Table of density of states near the Fermi level and work function for films with (111) faces

This table holds the density of states near the Fermi level and work function that I calculated for 12 films with (111) faces. The calculations were done with PBE in Quantum ESPRESSO.

| crystal | crystal structure | film | DOS within 0.2 eV of the Fermi level (states/eV per atom) | work function (eV) |
|---|---|---|---|---|
| Mg2Pb(111) | antifluorite | 15.9 Å | 0.1 | 3.35 |
| Li2Zn3Cd(111) | – | 11 Å, Cd at the surface | 0.4 | 3.94 |
| Al3In2(111) | – | 12 Å, In at the surface | 0.5 | 3.61 |
| TiH2(111) | – | 8 Å, H at the surface | 0.8 | 4.15 |
| NbRu3(111) | Cu3Au type | 9.0 Å | 1.1 | 4.65 |
| ZnPt3(111) | Cu3Au type | 4.5 Å | 1.1 | 5.31 |
| Fe3Pt(111) | – | 9 Å, Fe at the surface | 1.2 | 4.82 |
| InNi3(111) | Cu3Au type | 6.5 Å | 1.2 | 4.62 |
| Ni3Au3Pd2(111) | – | 8 Å, Au at the surface | 1.2 | 5.30 |
| CuRh(111) | – | 9 Å, Cu at the surface | 1.3 | 4.67 |
| Pt(111) | fcc | 16.0 Å | 2.0 | 5.68 |
| Pd(111) | fcc | 9.1 Å | 2.3 | 5.28 |

On the whole, a higher density of states near the Fermi level goes with a larger work function in this table. This does not hold for CuRh(111) and ZnPt3(111). Although CuRh(111) has the higher density of states near the Fermi level (1.3 states/eV per atom against 1.1 states/eV per atom), its work function of 4.67 eV is smaller than that of ZnPt3(111), 5.31 eV. I find the highest density of states near the Fermi level for Pd(111) (2.3 states/eV per atom) and the lowest for Mg2Pb(111) (0.1 states/eV per atom).